Crystals of space group P4/nmm: calculated densities of states near the Fermi level

We report the densities of states near the Fermi level of 11 crystals of space group P4/nmm, calculated at the r2SCAN+rVV10 level with VASP 6.6.1. Structural relaxation was carried out beforehand at the r2SCAN level. Values of the mean atomic mass are derived from the formula rather than from the calculations.

| crystal | DOS within 0.2 eV of the Fermi level (states/eV per atom) | mean atomic mass (u) |
|---|---|---|
| NaCdSi | 0.36 | 54.5 |
| TaPdGe | 0.62 | 120.0 |
| Zn2SeS | 0.16 | 60.4 |
| Cu2As | 0.32 | 67.3 |
| ZrMoN2 | 0.67 | 53.8 |
| ZrAg | 0.54 | 99.5 |
| ZrTl | 1.04 | 147.8 |
| LiZr | 0.60 | 49.1 |
| HfCoNiSi2 | 0.48 | 70.5 |
| TiAl | 0.91 | 37.4 |
| LaPd2Sb2 | 0.35 | 119.1 |

ZrTl shows the highest density of states near the Fermi level of the set (1.04 states/eV per atom). At the other end lies Zn2SeS, with 0.16 states/eV per atom. For the crystals listed, knowledge of the density of states near the Fermi level gives little indication of the mean atomic mass. A mean density of states near the Fermi level of 0.71 states/eV per atom is obtained for the 4 crystals that contain zirconium, as opposed to 0.46 states/eV per atom for the rest of the set.